Calculations with PBEsol, performed in VASP 6.6.1, yield the band gap and mean nearest-neighbour distance of the 7 crystals of space group P31m listed below. Unlike the other columns, the mean atomic mass is obtained from the formula and not from calculation. With PBEsol, calculated band gaps generally fall below the measured values.

```
crystal       band gap (eV)  mean nearest-neighbour distance (Å)  mean atomic mass (u)
In6As5N               0.000                               2.4332                    90
In6Sb5N               0.000                               2.5376                   109
GaB5P6                0.840                               1.9940                    26
CdHg5S6               0.000                               2.5399                   109
In6Sb2AsP3            0.000                               2.6056                    92
In6P5N                0.000                               2.3817                    71
Zn3SiGe2C3S3          1.361                               2.0474                    42
```

The mean atomic mass and the mean nearest-neighbour distance tend to rise together across the table. Of In6Sb5N and In6Sb2AsP3, it is In6Sb5N that has the higher mean atomic mass (109 u, against 92 u for In6Sb2AsP3). Its mean nearest-neighbour distance, however, is smaller: 2.5376 Å against 2.6056 Å. With respect to the mean nearest-neighbour distance, the extremes are In6Sb2AsP3 at 2.6056 Å and GaB5P6 at 1.9940 Å.